Take 6 crystals of space group P3_121 that contain oxygen. Their band gaps, as listed below, were obtained from r2SCAN calculations in GPAW 26.7.0. All structures had already been relaxed with PBEsol. The values here were calculated on those structures. Keep in mind that the mean atomic mass is not computed. It is fixed by the formula.

| crystal | mean atomic mass (u) | band gap (eV) |
|---|---|---|
| CO2 | 15 | 6.99 |
| SiO2 | 20 | 6.55 |
| AlNO4 | 17 | 6.37 |
| ZrO2 | 41 | 5.11 |
| GeO2 | 35 | 4.09 |
| TiO2 | 27 | 3.93 |

CO2 has the largest band gap here, 6.99 eV. TiO2 has the smallest, 3.93 eV. Put the mean atomic mass next to the band gap. Where the mean atomic mass is higher, the band gap is mostly smaller. Compare ZrO2 with TiO2. The mean atomic mass is 41 u for ZrO2 and 27 u for TiO2. The band gap is 5.11 eV for ZrO2 and 3.93 eV for TiO2. So here the trend breaks, since the band gap of ZrO2 is larger. In the series CO2 6.99 eV, SiO2 6.55 eV, GeO2 4.09 eV, one element is swapped for the next one down its group. Each swap lowers the band gap.